On the maximum atomic spin moment and maximum gap near the Fermi level of aluminium vacancies

The 12 aluminium vacancies in the following table are characterised by their maximum atomic spin moment and maximum gap near the Fermi level, each value being the result of a calculation with PBE in GPAW 26.7.0. Before these calculations were made, the structures had been relaxed with a different method, PBEsol.

\begin{tabular}{lrrrr}
\hline
crystal & crystal structure & defect & max. spin moment of an atom (μB) & max. gap near the Fermi level (eV) \\
\hline
Al2O3 & C2/m & Al vacancy (6-fold site), cell of 29 atoms & 0.31 & 4.8 \\
ScAl3O6 & R3 & Al vacancy (site 3 of 3), cell of 39 atoms & 0.27 & 4.7 \\
Al3GaO6 & R3 & Al vacancy (site 2 of 3), cell of 39 atoms & 0.25 & 4.5 \\
AlGaO3 & R-3 & Al vacancy, cell of 39 atoms & 0.25 & 3.8 \\
GaAl3N4 & P-43m & Al vacancy, cell of 31 atoms & 0.22 & 2.5 \\
Al2GaN3 & Cm & Al vacancy (site 4 of 4), cell of 35 atoms & 0.23 & 2.5 \\
GaAlN2 & P3m1 & Al vacancy, cell of 35 atoms & 0.24 & 2.2 \\
AlGa2N3 & I-4m2 & Al vacancy, cell of 29 atoms & 0.22 & 1.9 \\
Al5As3P2 & Cm & Al vacancy (site 2 of 5), cell of 29 atoms & 0.14 & 1.1 \\
Al6As5P & P3m1 & Al vacancy (site 6 of 6), cell of 47 atoms & 0.18 & 0.9 \\
AlGa2As3 & Imm2 & Al vacancy, cell of 29 atoms & 0.10 & 0.8 \\
Al4SbAs3 & P3m1 & Al vacancy (site 1 of 4), cell of 31 atoms & 0.16 & 0.7 \\
\hline
\end{tabular}

The maximum gaps near the Fermi level range from 0.7 eV for the Al vacancy in Al4SbAs3 up to 4.8 eV for the Al vacancy in Al2O3. The maximum gap near the Fermi level broadly follows the maximum atomic spin moment, so that crystals whose maximum atomic spin moment is larger tend to have a maximum gap near the Fermi level that is larger too. The tendency does not hold everywhere. Compared with the Al vacancy in GaAl3N4, the Al vacancy in GaAlN2 has the larger maximum atomic spin moment (0.24 μB against 0.22 μB) but a maximum gap near the Fermi level that is smaller, 2.2 eV against 2.5 eV.